# Survey of density, band gap, mean nearest-neighbour distance and formation energy in crystals of space group I4/mcm

This table brings together the density, band gap, mean nearest-neighbour distance and formation energy of 9 crystals of space group I4/mcm. The numbers come from calculations with PBE in Quantum ESPRESSO.

\begin{tabular}{lrrrr}
\hline
crystal & density (g/cm³) & band gap (eV) & mean nearest-neighbour distance (Å) & formation energy (eV/atom) \\
\hline
AlTlF4 & 5.80 & 4.26 & 2.015 & -2.9720 \\
Ba3SiO5 & 5.57 & 3.65 & 2.137 & -2.8713 \\
KSn2Br5 & 4.17 & 2.37 & 2.933 & -1.1297 \\
Hf2Ga & 11.87 & 0.00 & 2.793 & -0.4028 \\
Al3Mo5 & 7.54 & 0.00 & 2.573 & -0.1453 \\
TlS & 7.65 & 0.00 & 2.842 & -0.0871 \\
Mo5Ge3 & 9.50 & 0.00 & 2.570 & -0.1116 \\
Ta2Si & 13.31 & 0.00 & 2.608 & -0.5551 \\
Co2Cu & 8.44 & 0.00 & 2.254 & 0.3979 \\
\hline
\end{tabular}

- Among these crystals, Ta2Si has the highest density, at 13.31 g/cm³, while KSn2Br5 has the lowest density, at 4.17 g/cm³.
- On the whole, the density and the band gap run against each other: where the density is higher, the band gap tends to be smaller.
- An exception to this trend shows up with AlTlF4 and KSn2Br5. Although AlTlF4 has the higher density of the two (5.80 g/cm³ against 4.17 g/cm³), its band gap is larger, at 4.26 eV against 2.37 eV.